The table lists the band gaps of 14 crystals of space group Cmc2_1, calculated at the PBEsol level with Quantum ESPRESSO 7.5. Prior to these calculations, all structures had been relaxed using PBE. The mean atomic mass requires no calculation and is obtained from the chemical formula.

```
crystal	band gap (eV)	mean atomic mass (u)
CaMgF4	6.51	23
SiAs2O5	3.02	32
Bi2SiO5	2.63	66
Ge2N2O	2.56	38
SiSb2O5	2.54	44
SrMgH4	2.51	19
Al2InN3	2.08	35
Ti2N2O	2.05	28
Al2InP3	1.70	44
Al2InAs3	0.89	66
CdPb2As2	0.38	135
PdPt2Te3	0.00	147
MoAsP	0.00	67
PdPt2Se3	0.00	122
```

The band gap generally runs counter to the mean atomic mass, being smaller in crystals whose mean atomic mass is higher. This tendency is not without exceptions. Although Bi2SiO5 has the higher mean atomic mass (66 u against 28 u for Ti2N2O), its band gap of 2.63 eV is larger than that of Ti2N2O, 2.05 eV. A similar mean atomic mass does not imply a similar band gap, as the case of Bi2SiO5 (66 u, 2.63 eV) and MoAsP (67 u, 0.00 eV) shows. Calculations at the PBEsol level generally yield band gaps that are smaller than the experimental values.